Using r2SCAN+rVV10 as implemented in VASP 6.6.1, we computed the volumes per atom of 11 crystals that contain boron, and the table shows them side by side. The mean atomic mass column is read off the formula, not computed in the runs.

| crystal | structure | mean atomic mass (u) | volume per atom (Å³) |
|---|---|---|---|
| ZnBF5 | P4/mmm | 24 | 8.9 |
| ZrB2 | P6/mmm | 38 | 10.2 |
| LaB6 | Pm-3m | 29 | 10.2 |
| BAsI6 | Fm-3m | 106 | 39.8 |
| NbBS4 | F-43m | 39 | 15.1 |
| BBi | CsCl type | 110 | 19.0 |
| BN | R3m | 12 | 8.8 |
| RhB2N3 | P-4m2 | 28 | 9.6 |
| YB6 | Pm-3m | 22 | 9.7 |
| BP | zinc blende | 21 | 11.6 |
| BN | Fmm2 | 12 | 8.9 |

Across the table, volumes per atom run from 8.8 Å³ for BN (R3m) to 39.8 Å³ for BAsI6. As a rule, though not without exceptions, the mean atomic mass is higher where the volume per atom is larger. BP and RhB2N3 do not fit the pattern. The volume per atom of BP, 11.6 Å³, is larger than that of RhB2N3, 9.6 Å³, but its mean atomic mass is lower: 21 u versus 28 u.